Here are 14 crystals that contain vanadium with their volume per atom and density. The values come from PBEsol calculations run in Quantum ESPRESSO 7.5. Mean atomic mass comes from the formula alone, not from the calculations.

| crystal | mean atomic mass (u) | volume per atom (Å³) | density (g/cm³) |
|---|---|---|---|
| La6TiVO12 (P-62m) | 56.2 | 19.83 | 4.706 |
| V3BiSb (R-3m) | 96.7 | 17.70 | 9.072 |
| NbV2Pt (Ama2) | 97.5 | 14.62 | 11.071 |
| TaV4Mo (F-43m) | 80.1 | 14.22 | 9.356 |
| TiVSi2Ge2 (F222) | 50.0 | 13.95 | 5.955 |
| TaVO5 (P2/m) | 44.6 | 12.10 | 6.112 |
| VCr (P4/mmm) | 51.5 | 11.95 | 7.154 |
| VGaPb2O6 (P4/mmm) | 63.1 | 11.61 | 9.028 |
| V3GeN (Cmcm) | 47.9 | 11.53 | 6.896 |
| NbVMo2O8 (P2/m) | 38.6 | 10.69 | 6.001 |
| TaNbVCN2 (Amm2) | 60.8 | 10.63 | 9.495 |
| NbV2N3 (P-62m) | 39.5 | 9.87 | 6.641 |
| V2H (I4_1/amd) | 34.3 | 9.30 | 6.127 |
| VO (rock salt) | 33.5 | 8.79 | 6.323 |

La6TiVO12 has the largest volume per atom in the table at 19.83 Å³, and VO the smallest at 8.79 Å³. On the whole, volume per atom goes up with mean atomic mass: where the mean atomic mass is higher, the volume per atom tends to be larger too. TaNbVCN2 and TaVO5 go against this. TaNbVCN2 has the higher mean atomic mass of the two (60.8 u against 44.6 u), yet its volume per atom is smaller: 10.63 Å³ against 12.10 Å³.